Results: density, volume per atom and band gap of crystals that contain cadmium

The table below lists the density, volume per atom and band gap of 14 crystals that contain cadmium, as calculated with PBE in VASP 6.6.1. Mean atomic masses were derived from the formulas and are not outputs of the calculations.

| crystal | structure | density (g/cm³) | volume per atom (Å³) | mean atomic mass (u) | band gap (eV) |
|---|---|---|---|---|---|
| MgCdSn2S4 | Cmmm | 4.7 | 22.3 | 62.8 | 0.00 |
| LiCdAs | half-Heusler | 5.1 | 21.3 | 64.8 | 0.00 |
| Cd8Te3SeS4 | P3m1 | 5.1 | 30.2 | 93.1 | 0.17 |
| Nb2CdSe6 | P4_2/mnm | 5.5 | 26.1 | 85.8 | 0.00 |
| Zn2CdSnO4 | Amm2 | 5.5 | 16.0 | 53.2 | 0.32 |
| Sc2GaInCd2O8 | C2/m | 5.6 | 13.3 | 44.8 | 1.81 |
| Zn3CdO4 | P-43m | 5.7 | 13.4 | 46.6 | 0.29 |
| MgCdSn2O6 | Pmc2_1 | 6.5 | 12.1 | 47.0 | 1.34 |
| CdHgS2 | C2 | 6.6 | 23.9 | 94.3 | 0.77 |
| CdAs | rock salt | 6.8 | 22.7 | 93.7 | 0.00 |
| Cd5Te4Se | C2/m | 6.8 | 27.9 | 115.1 | 0.00 |
| TaCdSb2 | P3m1 | 7.2 | 31.1 | 134.2 | 0.00 |
| HfCd4SnO8 | P2/m | 7.8 | 13.4 | 62.5 | 0.86 |
| Cd4Ag3AuSb4 | P-43m | 8.1 | 24.9 | 121.4 | 0.00 |

When the crystals are compared in pairs, the one with the larger volume per atom usually also has the higher mean atomic mass. This does not hold for Cd8Te3SeS4 compared with Cd4Ag3AuSb4. With a larger volume per atom, 30.2 Å³ versus 24.9 Å³, Cd8Te3SeS4 nonetheless has a lower mean atomic mass, 93.1 u versus 121.4 u. For Nb2CdSe6 and CdHgS2, the tendency is not followed either. Nb2CdSe6 is found to have the larger volume per atom of the two (26.1 Å³ and 23.9 Å³, respectively), whereas the mean atomic mass calculated for Nb2CdSe6 (85.8 u) is lower than that calculated for CdHgS2 (94.3 u). The volumes per atom range from 12.1 Å³ for MgCdSn2O6 to 31.1 Å³ for TaCdSb2.